This table contains 13 point defects in crystals that contain zirconium together with their maximum shift of a host atom, density of states near the Fermi level and outward shift of the neighbours, each calculated with PBEsol as implemented in VASP.

```
crystal     crystal structure                                                                         defect  max. shift of a host atom (Å)  DOS within 0.4 eV of the Fermi level (states/eV per atom)  mean outward shift of neighbours (Å)
ZrHfNb2O8               I-42m                                      O vacancy (4-fold site), cell of 23 atoms                          0.419                                                      0.335                                 −0.42
Zr3Fe4Sb2               P-62m                              Zr-on-Fe antisite (9-fold site), cell of 27 atoms                          0.311                                                      0.895                                  0.20
ZrMn2             cubic Laves                                            Zr-on-Mn antisite, cell of 24 atoms                          0.118                                                      1.220                                  0.12
Zr2Nb3CN4                  Cm                              Nb-on-Zr antisite (next to 6 N), cell of 30 atoms                          0.114                                                      0.349                                  0.01
LiYZrHf                  P3m1                                            Li-on-Zr antisite, cell of 36 atoms                          0.111                                                      1.083                                 −0.02
ZrHf4CN4                  R3m                                      N vacancy (site 1 of 4), cell of 29 atoms                          0.080                                                      0.280                                  0.06
Zr2GaBiTe2              P-4m2                                            Ga-on-Te antisite, cell of 24 atoms                          0.079                                                      0.343                                 −0.02
ZrNb2             cubic Laves                                            Zr-on-Nb antisite, cell of 24 atoms                          0.069                                                      1.546                                  0.06
ZrTiN2                  P-6m2                                                   Zr vacancy, cell of 35 atoms                          0.069                                                      0.311                                  0.07
ZrHfTiN3                 P3m1  Ti-on-Zr antisite, +1.5% biaxial strain in the (0001) plane, cell of 24 atoms                          0.064                                                      0.361                                 −0.05
Zr2Hf3N5                 R-3m                                      N vacancy (site 3 of 3), cell of 29 atoms                          0.058                                                      0.327                                  0.05
ZrHf5N6                  C2/m                              Zr-on-Hf antisite (site 1 of 3), cell of 36 atoms                          0.040                                                      0.291                                  0.04
Zr3Hf2MoN6               Amm2                              Zr-on-Hf antisite (site 2 of 2), cell of 24 atoms                          0.022                                                      0.378                                  0.02
```

In this set of crystals, the density of states near the Fermi level does not follow the maximum shift of a host atom in any clear way. Grouping the table by whether the crystals contain nitrogen gives a mean density of states near the Fermi level of 0.328 states/eV per atom for those 7 crystals and 0.904 states/eV per atom for the others. With 1.546 states/eV per atom, the density of states near the Fermi level of the Zr-on-Nb antisite in ZrNb2 is the highest in the set. With 0.280 states/eV per atom, that of the N vacancy in ZrHf4CN4 is the lowest.